Calculation results for films that contain tin, electron affinity, ionisation energy and band gap

Below are 8 films that contain tin. For each, the electron affinity, ionisation energy and band gap were calculated. The calculations used PBEsol in CP2K. Before these calculations, the structures had been relaxed with r2SCAN.

| crystal | crystal structure | film | electron affinity (eV) | ionisation energy (eV) | band gap (eV) |
|---|---|---|---|---|---|
| Si3Sn(11-20) | P3m1 | 6.0 Å, H-capped | 3.00 | 5.111 | 2.11 |
| ZnSi2SnO6(001) | C2/c | 7.7 Å | 3.36 | 6.214 | 2.85 |
| Si5Sn(11-20) | P3m1 | 8.0 Å, H-capped | 3.49 | 4.645 | 1.16 |
| SnPb2Se3(11-20) | P-3m1 | 8.6 Å | 3.68 | 4.451 | 0.77 |
| Si2GeSnC2(100) | I-4m2 | 3.5 Å | 3.72 | 4.141 | 0.43 |
| SiSn(0001) | P-6m2 | 20.9 Å, H-capped | 4.07 | 4.285 | 0.21 |
| Ba2SnPbO6(100) | I4/m | 5.9 Å | 4.25 | 5.275 | 1.03 |
| TiSnS4(110) | Imma | 5.0 Å | 5.31 | 6.117 | 0.80 |

The band gap tends to follow the ionisation energy. It is mostly larger where the ionisation energy is higher. TiSnS4(110) is an exception. Its ionisation energy is higher than that of Si3Sn(11-20), 6.117 eV against 5.111 eV. Yet its band gap is smaller, 0.80 eV against 2.11 eV.